**Table of computed density of states near the Fermi level, Debye temperature, bulk modulus and Poisson's ratio for crystals that contain hydrogen**

This table gives calculated values of the density of states near the Fermi level, Debye temperature, bulk modulus and Poisson's ratio for 15 crystals that contain hydrogen. The calculations used PBE and were carried out in VASP 6.6.1.

| crystal | structure | DOS within 0.2 eV of the Fermi level (states/eV per atom) | elastic Debye temperature (K) | bulk modulus (GPa) | Poisson's ratio |
|---|---|---|---|---|---|
| NiH | rock salt | 0.42 | 538.02 | 197.62 | 0.34 |
| GaH2F | P4/mmm | 0.06 | 520.49 | 65.85 | 0.24 |
| CrH2 | fluorite | 0.56 | 814.72 | 170.87 | 0.25 |
| MoH2 | fluorite | 0.42 | 603.99 | 209.62 | 0.31 |
| Sr2PH | P4/mmm | 0.05 | 312.02 | 38.85 | 0.22 |
| VMoH | Cm | 0.40 | 504.12 | 217.24 | 0.33 |
| NbH2 | fluorite | 0.34 | 584.50 | 179.64 | 0.30 |
| LuH2 | fluorite | 0.20 | 391.51 | 93.23 | 0.22 |
| HfH2 | I4/mmm | 0.18 | 286.67 | 147.84 | 0.39 |
| TiH2 | I4/mmm | 0.42 | 415.93 | 140.15 | 0.43 |
| TiCrH | Amm2 | 0.81 | 543.30 | 165.57 | 0.32 |
| LaH2 | fluorite | 0.33 | 342.75 | 62.68 | 0.27 |
| CoH | rock salt | 0.63 | 680.15 | 209.69 | 0.27 |
| VH2 | fluorite | 0.48 | 799.57 | 175.60 | 0.28 |
| InH2F | P4/mmm | 0.07 | 359.97 | 53.51 | 0.29 |

- The bulk modulus ranges from 38.85 GPa for Sr2PH to 217.24 GPa for VMoH.
- Crystals with a higher bulk modulus generally have a higher density of states near the Fermi level as well, although the relation is not strict.
- One deviation concerns VMoH and TiCrH. The bulk modulus is higher for VMoH, at 217.24 GPa against 165.57 GPa, but the density of states near the Fermi level of VMoH, 0.40 states/eV per atom, is lower than that of TiCrH, 0.81 states/eV per atom.